We calculated the density and volume per atom of 9 crystals of space group P-6m2 with PBEsol. The calculations were run in VASP 6.6.1. The results are in the table. Unlike the other columns, the mean atomic mass is not calculated. It is taken from the formula.

| crystal | mean atomic mass (u) | density (g/cm³) | volume per atom (Å³) |
|---|---|---|---|
| BaAlSi | 64.1 | 3.94 | 27.04 |
| ZrS2 | 51.8 | 4.76 | 18.08 |
| Zn2AsP3 | 49.8 | 5.14 | 16.08 |
| GaO | 42.9 | 5.30 | 13.44 |
| Ga2SbP3 | 59.0 | 5.46 | 17.95 |
| NaRhTe | 84.5 | 6.04 | 23.25 |
| Pd2TeS | 93.1 | 8.35 | 18.52 |
| Ni7Ge4 | 63.8 | 8.81 | 12.02 |
| InAg3 | 109.6 | 10.03 | 18.14 |

Crystals with a higher mean atomic mass mostly have a larger volume per atom as well. This is a trend, not a strict rule. The trend does not hold for InAg3 and BaAlSi. InAg3 has a mean atomic mass of 109.6 u and BaAlSi one of 64.1 u. Still, the volume per atom of InAg3 is smaller: 18.14 Å³ against 27.04 Å³. In the table, the volume per atom ranges from 12.02 Å³ for Ni7Ge4 to 27.04 Å³ for BaAlSi. So BaAlSi has the largest volume per atom and Ni7Ge4 the smallest volume per atom.